# Results for oxygen vacancies: maximum gap near the Fermi level, maximum shift of a host atom and outward shift of the neighbours

Below are the maximum gap near the Fermi level, maximum shift of a host atom and outward shift of the neighbours of 8 oxygen vacancies. They were calculated with VASP 6.6.1, using PBE.

| crystal | crystal structure | defect | max. gap near the Fermi level (eV) | max. shift of a host atom (Å) | mean outward shift of neighbours (Å) |
|---|---|---|---|---|---|
| CaPtO3 | Cmcm | O vacancy (4-fold site), cell of 29 atoms | 0.2 | 0.16 | -0.057 |
| MgZnO2 | R-3m | O vacancy (next to 6 Mg), cell of 31 atoms | 0.7 | 0.02 | 0.021 |
| Al2GaInO6 | Cm | O vacancy (site 2 of 6), cell of 29 atoms | 1.4 | 0.45 | -0.155 |
| TaSbO5 | C2/m | O vacancy (next to 1 Sb and 2 Ta), cell of 27 atoms | 1.5 | 0.63 | 0.061 |
| KNbO3 | R3m | O vacancy, cell of 34 atoms | 1.7 | 0.38 | 0.341 |
| Ga2O3 | C2/m | O vacancy (site 2 of 3), cell of 29 atoms | 1.8 | 0.36 | -0.029 |
| LaYAl2O6 | R32 | O vacancy (5-fold site), cell of 39 atoms | 2.2 | 0.26 | -0.005 |
| BaSrHf2O6 | P4/mmm | O vacancy (site 2 of 2), cell of 29 atoms | 2.6 | 0.18 | 0.008 |

The largest maximum gap near the Fermi level was found for the O vacancy in BaSrHf2O6, at 2.6 eV. The smallest maximum gap near the Fermi level belonged to the O vacancy in CaPtO3, at 0.2 eV. No clear relation between outward shift of the neighbours and maximum gap near the Fermi level was seen in this table.